The table below lists the volume per atom and density of 7 crystals of the NiAs type, as calculated with BEEF-vdW in VASP. It should be kept in mind that the mean atomic mass depends only on the formula and is not a computed result.

| crystal | volume per atom (Å³) | mean atomic mass (u) | density (g/cm³) |
|---|---|---|---|
| TaN | 10.80 | 97 | 14.990 |
| MoAs | 16.45 | 85 | 8.622 |
| MoC | 10.55 | 54 | 8.495 |
| NbN | 10.77 | 53 | 8.238 |
| ZrTe | 24.27 | 109 | 7.485 |
| MoP | 14.56 | 63 | 7.239 |
| ZrSe | 20.22 | 85 | 6.988 |

As a rule, though not without exceptions, the volume per atom is larger for those crystals whose mean atomic mass is higher. The trend does not hold for TaN and MoAs: although TaN has the higher mean atomic mass of the two (97 u against 85 u), its volume per atom of 10.80 Å³ is smaller than the 16.45 Å³ of MoAs. Of the crystals listed, ZrTe has the largest volume per atom (24.27 Å³), while MoC has the smallest volume per atom (10.55 Å³).